Below are the density, density of states near the Fermi level and mean nearest-neighbour distance of 13 crystals of four elements. They were calculated, not measured. The method was vdW-DF-cx, and the program was SIESTA. The mean atomic mass is not a result of the calculations. It follows from the formula.

```
crystal,density (g/cm³),mean atomic mass (u),DOS within 0.2 eV of the Fermi level (states/eV per atom),mean nearest-neighbour distance (Å)
NiPdIr2Ge4 (Pm),11.36,105.01,0.25,2.45
WMoI2N2 (P-6m2),9.60,93.60,0.42,2.47
WMoN2Cl2 (P-6m2),7.72,63.12,0.69,2.29
Zr2Ti2NbN5 (Immm),6.81,44.11,0.41,2.18
TiWSe2S2 (P3m1),6.51,75.63,0.32,2.46
GaInSbN (Cm),6.45,80.08,0.24,2.22
LiLaPbP2 (Pmmm),6.33,83.00,0.29,2.71
GaInSbN (R3m),6.00,80.08,0.21,2.21
ScGaGe2Te5 (P3m1),5.91,99.77,0.35,2.86
VWMoS6 (Cm),5.63,58.12,0.38,2.38
KScRu2O6 (P4/mmm),5.52,38.22,0.61,2.07
Ti3VSi2Ge2 (Pm),5.49,49.50,0.53,2.50
Al4AsPN2 (P-42m),3.23,30.23,0.15,2.09
```

No clear tendency links the mean atomic mass to the density of states near the Fermi level here. Split the table into the 3 crystals that contain molybdenum and the others. The mean density of states near the Fermi level is 0.50 states/eV per atom in the first group. It is 0.34 states/eV per atom in the second.